**Change in volume per atom and distance to the site's neighbours in a set of point defects in crystals that contain carbon**

Listed below are 9 point defects in crystals that contain carbon together with their change in volume per atom and distance to the site's neighbours, each obtained from a PBE calculation in VASP.

```
crystal   crystal structure                                                            defect  change in volume (%)  mean distance to neighbours (Å)
Nb4AlC3            P6_3/mmc                                                          16.7% Si                -0.512                            2.989
Ta5Al2C3               R-3m                                                          16.7% Ge                -0.322                            2.965
ScRu3C                Pm-3m                                                            25% Hf                -0.005                            2.864
Zr5C2N3                R-3m                                                           16.7% P                 2.830                            2.499
Zr3CN                   R3c                                                             25% S                 3.386                            2.484
Zr2CN                  R-3m                                                             25% B                 1.436                            2.350
TaC                  I4/mmm  B-doped, −2% biaxial strain in the (001) plane, cell of 32 atoms                 0.346                            2.222
Ta3CN2                P-6m2                                         V-doped, cell of 24 atoms                -1.456                            2.198
Ti2Si3C5               P3m1                                                            25% Nb                 0.960                            2.062
```

In terms of change in volume per atom, Zr3CN with 25% S (3.386 %) and V-doped Ta3CN2 (-1.456 %) mark the two ends of the range. No clear relationship between the distance to the site's neighbours and the change in volume per atom emerges from this table. Splitting the table, the 3 entries that contain zirconium average 2.551 % in change in volume per atom, compared with -0.165 % for the others.